# Table of maximum zone-centre phonon frequency without LO shift, density of states near the Fermi level, Fermi velocity and mean nearest-neighbour distance for crystals of space group P4/mmm

Using GPAW with PBE, we calculated the maximum zone-centre phonon frequency without LO shift, density of states near the Fermi level, Fermi velocity and mean nearest-neighbour distance of 7 crystals of space group P4/mmm. Here are the numbers.

```
crystal   max. phonon at Γ, no LO shift (cm⁻¹)  DOS within 0.2 eV of the Fermi level (states/eV per atom)  mean Fermi velocity (×10⁵ m/s)  mean nearest-neighbour distance (Å)
AlPbAsSe                                 174.9                                                       0.24                             9.9                                 2.87
ZrTaC2                                   616.1                                                       0.29                             7.4                                 2.28
MgIn                                     190.6                                                       0.41                            12.6                                 3.18
Al3Co                                    309.5                                                       0.45                             5.8                                 2.55
RhW                                      176.0                                                       0.49                             7.3                                 2.76
Ta2Cu                                    231.8                                                       0.63                             4.5                                 2.61
ScTa                                     136.7                                                       1.31                             3.1                                 2.90
```

Crystals with a higher density of states near the Fermi level tend to have a lower Fermi velocity, though not in every case. For MgIn against AlPbAsSe it works the other way: the higher density of states near the Fermi level belongs to MgIn (0.41 states/eV per atom against 0.24 states/eV per atom), but the Fermi velocity of MgIn is higher (12.6 ×10⁵ m/s against 9.9 ×10⁵ m/s). The 3 crystals that contain tantalum have a mean density of states near the Fermi level of 0.74 states/eV per atom, compared with 0.40 states/eV per atom for the others.